Calculated mean nearest-neighbour distance and maximum zone-centre phonon frequency without LO shift of crystals of space group Pmma

Calculations with PBEsol in GPAW gave the mean nearest-neighbour distance and maximum zone-centre phonon frequency without LO shift of 9 crystals of space group Pmma, which are listed here.

```
crystal  mean nearest-neighbour distance (Å)  max. phonon at Γ, no LO shift (cm⁻¹)
HfWO5                                   1.92                                962.27
SiGe                                    2.39                                479.72
SiSn                                    2.55                                408.62
CoPt                                    2.59                                241.61
TiCu                                    2.61                                277.45
AgMo                                    2.66                                207.87
PtRe                                    2.69                                186.76
SnPb                                    2.88                                169.32
MgPb                                    3.20                                169.58
```

Across the table, the mean nearest-neighbour distance generally falls as the maximum zone-centre phonon frequency without LO shift rises. TiCu and CoPt run against this tendency: TiCu has the higher maximum zone-centre phonon frequency without LO shift (277.45 cm⁻¹ against 241.61 cm⁻¹), yet its mean nearest-neighbour distance is larger (2.61 Å against 2.59 Å). At 962.27 cm⁻¹, the maximum zone-centre phonon frequency without LO shift of HfWO5 is the highest in the set. That of SnPb, 169.32 cm⁻¹, is the lowest.